### Computed density of states near the Fermi level, defect formation energy and maximum atomic spin moment of point defects in crystals that contain copper

PBEsol calculations in Quantum ESPRESSO supplied the density of states near the Fermi level, defect formation energy and maximum atomic spin moment of the 6 point defects in crystals that contain copper in the following table.

| crystal | crystal structure | defect | DOS within 0.4 eV of the Fermi level (states/eV per atom) | defect formation energy (eV) | max. spin moment of an atom (μB) |
|---|---|---|---|---|---|
| Li3Cu2O4 | C2/m | N interstitial, cell of 28 atoms | 0.223 | 2.5 | 0.36 |
| Al3CoCu2 | P4/mmm | Al vacancy (next to 6 Al and 8 Cu), cell of 23 atoms | 0.347 | 1.0 | 0.52 |
| Al5Co2Cu2Pt | P4mm | Co vacancy (site 2 of 2), cell of 39 atoms | 0.390 | 1.1 | 0.49 |
| Mn2Cu2SbAs | P4mm | As vacancy, cell of 23 atoms | 0.467 | 1.0 | 3.65 |
| CoCu | R-3m | Cu vacancy, cell of 31 atoms | 0.974 | 1.7 | 1.73 |
| CoNiCu | I4mm | Ni-on-Co antisite, cell of 27 atoms | 1.002 | -0.1 | 1.70 |

No crystal in the table exceeds the As vacancy in Mn2Cu2SbAs in maximum atomic spin moment (3.65 μB), and none falls below the N interstitial in Li3Cu2O4 (0.36 μB). On the whole, the density of states near the Fermi level is higher where the maximum atomic spin moment is larger. A departure from this is found for the As vacancy in Mn2Cu2SbAs and the Ni-on-Co antisite in CoNiCu. Although the maximum atomic spin moment of the As vacancy in Mn2Cu2SbAs is larger (3.65 μB versus 1.70 μB), its density of states near the Fermi level is lower (0.467 states/eV per atom versus 1.002 states/eV per atom).